For each of 6 crystals of space group P6/mmm, the file records the minimum optical phonon frequency, formation energy and volume per atom as calculated with SevenNet-0 using SevenNet.

```
crystal     min. optical phonon at Γ (cm⁻¹)  formation energy (eV/atom)  volume per atom (Å³)
CaPt6B2                               60.50                       -0.54                  16.8
YPt6B2                                52.57                       -0.65                  16.9
BaHfAl6Ni4                           -47.55                       -0.42                  16.3
SrZrRu6Si4                          -116.30                       -0.52                  16.2
SrHfRu6Si4                          -117.64                       -0.51                  16.1
SrTiRu6Si4                          -121.51                       -0.42                  16.0
```

For SrTiRu6Si4 -0.42 eV/atom, SrZrRu6Si4 -0.52 eV/atom, SrHfRu6Si4 -0.51 eV/atom, the formation energy changes irregularly as the changing element moves down its group. As a rule, though not without exception, a larger volume per atom is accompanied by a lower formation energy in this set. One counter-example is BaHfAl6Ni4, whose volume per atom of 16.3 Å³ is larger than the 16.1 Å³ of SrHfRu6Si4. Even so, its formation energy is higher, at -0.42 eV/atom compared with -0.51 eV/atom.

Negative values in the table of phonon frequencies denote imaginary frequencies, which indicate that the structure is not stable in this form.